## Band gap and effective electron mass across crystals of space group F-43m that contain oxygen

For 12 crystals of space group F-43m that contain oxygen, the table gives the band gap and effective electron mass as calculated with PBE in CP2K 2026.2. Relaxation of the structures was done earlier with PBEsol, not with the method used here. Mean atomic masses come from the formulas, not from the calculations.

```
crystal     mean atomic mass (u)  band gap (eV)  electron mass (mₑ)
Li5AsO                      17.9           0.42               0.080
Li5SbO                      24.6           0.82               0.128
Li5PO                       11.7           0.66               0.134
ZnIn4CdO8                   54.6           1.17               0.175
MgIn4CdO8                   51.7           1.42               0.201
BaMgHfTiO6                  48.4           1.57               0.352
SrLiHfBiO6                  57.8           1.72               0.365
KLiTaNbO6                   41.6           1.96               0.407
SnSiO4                      35.1           2.90               0.465
SiGeO4                      27.5           4.15               0.475
CaScPbBiO6                  59.7           2.00               0.487
ZrSiO4                      30.6           4.89               0.664
```

- Effective electron mass and band gap mostly rise together: a larger effective electron mass usually means a larger band gap.
- Li5PO goes against this: its effective electron mass is larger than that of Li5SbO (0.134 mₑ against 0.128 mₑ), yet its band gap is smaller (0.66 eV against 0.82 eV).
- Down the group, the band gap goes up at some steps and down at others: Li5PO 0.66 eV, Li5AsO 0.42 eV, Li5SbO 0.82 eV.
- The band gap averages 3.98 eV among the 3 crystals that contain silicon and 1.30 eV among the rest.
- At 4.89 eV, the band gap of ZrSiO4 is the largest in the table. At 0.42 eV, that of Li5AsO is the smallest.